The table lists the density of states near the Fermi level and volume per atom of 13 crystals of space group Pmmn, calculated with LDA in SIESTA. With LDA, volumes are generally underestimated by a small margin. The calculated densities are correspondingly a little too high.

```
crystal,DOS within 0.2 eV of the Fermi level (states/eV per atom),volume per atom (Å³)
AgAu,0.24,16.5
Cu3Sn,0.25,13.5
ZrHfN2,0.29,11.4
AlAg3,0.30,15.8
AlCu3,0.31,11.5
CuSe,0.40,17.0
Hg2TeS,0.41,23.1
NbNi3,0.63,11.6
Ni3Mo,0.77,11.1
FeNi,1.08,10.4
AlNi3,1.16,10.6
AlCo3,1.38,10.6
Ni3Ru,1.75,10.8
```

Among the crystals listed, Hg2TeS has the largest volume per atom (23.1 Å³) and FeNi the smallest (10.4 Å³). Crystals with a higher density of states near the Fermi level tend to have a smaller volume per atom.

The tendency does not hold for Hg2TeS compared with Cu3Sn. Although the density of states near the Fermi level of Hg2TeS is higher, 0.41 states/eV per atom as opposed to 0.25 states/eV per atom, its volume per atom of 23.1 Å³ is larger than the 13.5 Å³ of Cu3Sn. Averaged over the 5 crystals that contain nickel, the volume per atom is 10.9 Å³. For the remaining crystals the mean is 14.9 Å³.